Listed here are 8 crystals that contain iron with their net spin moments per atom. These are calculated values, obtained with PBE in Quantum ESPRESSO, not measurements. The crystal structures were relaxed beforehand with LDA, a different method from the one used for the values here. The mean atomic mass is given from the formula of each crystal. No calculation of the structure enters it.

| crystal | net moment per atom (μB) | mean atomic mass (u) |
|---|---|---|
| Fe2NiPdPt2 (Cm) | 1.3 | 111.16 |
| Fe2Pd9Pt (P4/mmm) | 0.8 | 105.38 |
| HfGa6Fe6 (Immm) | 0.8 | 71.68 |
| Fe2Ni9Pt (P4/mmm) | 0.9 | 69.58 |
| ZrGa6Fe6 (Immm) | 0.8 | 64.97 |
| SrFeSO2 (P4/mmm) | 0.7 | 41.50 |
| YFeO3 (R-3c) | 0.4 | 38.55 |
| FeNiB2 (Amm2) | 0.2 | 34.04 |

The net spin moment per atom ranges from 0.2 μB for FeNiB2 to 1.3 μB for Fe2NiPdPt2. Broadly, the mean atomic mass follows the net spin moment per atom: a larger net spin moment per atom mostly goes with a higher mean atomic mass. One exception is Fe2Ni9Pt. Its net spin moment per atom is larger than that of Fe2Pd9Pt (0.9 μB against 0.8 μB), yet its mean atomic mass is lower (69.58 u against 105.38 u).